Below are elastic constant C11 and mean nearest-neighbour distance of 9 crystals that contain tellurium. The values come from PBEsol calculations run in the unnamed code.

| crystal | structure | C11 (GPa) | mean nearest-neighbour distance (Å) |
|---|---|---|---|
| FeTe | rock salt | 196.94 | 2.6630 |
| PtPbTeSe | P4/mmm | 139.80 | 2.8555 |
| Cu6TeSeS4 | P3m1 | 98.45 | 2.2449 |
| Zn3HgTe4 | P6_3mc | 76.39 | 2.6508 |
| Mg2Zn2Te3Se | R3m | 67.63 | 2.6185 |
| ZnAl2Te4 | P-42m | 56.46 | 2.6383 |
| Tl2CuAgTe4 | I-4 | 53.84 | 2.6554 |
| RbGaTe2 | P6_3/mmc | 44.66 | 3.0386 |
| Tl2HgSiTe4 | I-42m | 36.59 | 2.8087 |

No clear link between mean nearest-neighbour distance and elastic constant C11 appears in these data. Similar mean nearest-neighbour distance does not mean similar elastic constant C11. FeTe: 2.6630 Å, 196.94 GPa. Tl2CuAgTe4: 2.6554 Å, 53.84 GPa. Mean nearest-neighbour distance ranges from 2.2449 Å for Cu6TeSeS4 to 3.0386 Å for RbGaTe2.